# Computed band gap and formation energy for a set of crystals that contain oxygen

For 11 crystals that contain oxygen, the band gap and formation energy were calculated with LDA, using VASP 6.6.1. The results are gathered in the table below. The mean atomic mass in the table is not a result of the calculations. It follows directly from the formula.

```
crystal	structure	band gap (eV)	formation energy (eV/atom)	mean atomic mass (u)
VWO5	I4mm	0.00	-2.3911	45.0
HfTiV2O8	Imm2	0.00	-3.1767	38.0
NiBiO3	Pnma	0.00	-1.3261	63.1
Ga2CuAgO4	P3m1	0.00	-1.2590	46.9
NbPbO3	cubic perovskite	0.00	-2.3001	69.6
ZnSnO2	P-4m2	0.00	-1.3678	54.0
VCoO4	Cmmm	0.00	-2.1346	29.0
TaInPb2O6	P4/mmm	1.31	-2.1186	80.6
La3ScO6	P3m1	3.34	-3.7349	55.8
Sc2Ti2O7	C2/m	3.62	-3.6608	27.1
Zr3HfO8	Pmm2	4.03	-3.9044	48.3
```

The formation energy of Ga2CuAgO4, -1.2590 eV/atom, is the highest in the table, while that of Zr3HfO8, -3.9044 eV/atom, is the lowest. There is a tendency in the table for the formation energy to be lower where the band gap is larger. An exception is TaInPb2O6. Its band gap (1.31 eV) is larger than that of HfTiV2O8 (0.00 eV), while its formation energy (-2.1186 eV/atom) is higher than that of HfTiV2O8 (-3.1767 eV/atom).